## Young's modulus, heat capacity at 300 K and longitudinal speed of sound of crystals of three elements

All of the numbers in the following table come from calculations with PET-OMAD-S, run in UPET 0.3.1. They give the Young's modulus, heat capacity at 300 K and longitudinal speed of sound of 11 crystals of three elements.

\begin{tabular}{lrrrr}
\hline
crystal & structure & Young's modulus (GPa) & isobaric heat capacity at 300 K (J/(K·mol of atoms)) & longitudinal speed of sound (km/s) \\
\hline
Cd4Te3S & P-43m & 34 & 24.18 & 3.248 \\
Cu2IBr & P-4m2 & 39 & 24.60 & 3.494 \\
MgZnSe2 & P-4m2 & 51 & 23.43 & 4.304 \\
Zr3TiH8 & I4/mmm & 53 & 9.96 & 5.412 \\
Ca2AgPd2 & Immm & 67 & 24.55 & 4.045 \\
SrPd2Si2 & I4/mmm & 116 & 23.77 & 4.860 \\
HfSnSe & P4/nmm & 131 & 24.46 & 4.175 \\
VGaO4 & Cmcm & 145 & 18.37 & 6.287 \\
Y3TlC & Pm-3m & 150 & 23.15 & 4.829 \\
Sc3AlIr4 & Im-3m & 219 & 23.27 & 4.851 \\
MgScB4 & Pmmm & 350 & 16.36 & 10.671 \\
\hline
\end{tabular}

Of all the crystals listed, Cu2IBr has the highest heat capacity at 300 K (24.60 J/(K·mol of atoms)) and Zr3TiH8 the lowest (9.96 J/(K·mol of atoms)). There is a clear inverse trend between the longitudinal speed of sound and the heat capacity at 300 K. On the whole, the crystals with a higher longitudinal speed of sound show a lower heat capacity at 300 K. An exception can be found in Ca2AgPd2 and Cd4Te3S. With 4.045 km/s, Ca2AgPd2 has a higher longitudinal speed of sound than Cd4Te3S with 3.248 km/s, yet its heat capacity at 300 K (24.55 J/(K·mol of atoms)) is higher than the heat capacity at 300 K of Cd4Te3S (24.18 J/(K·mol of atoms)).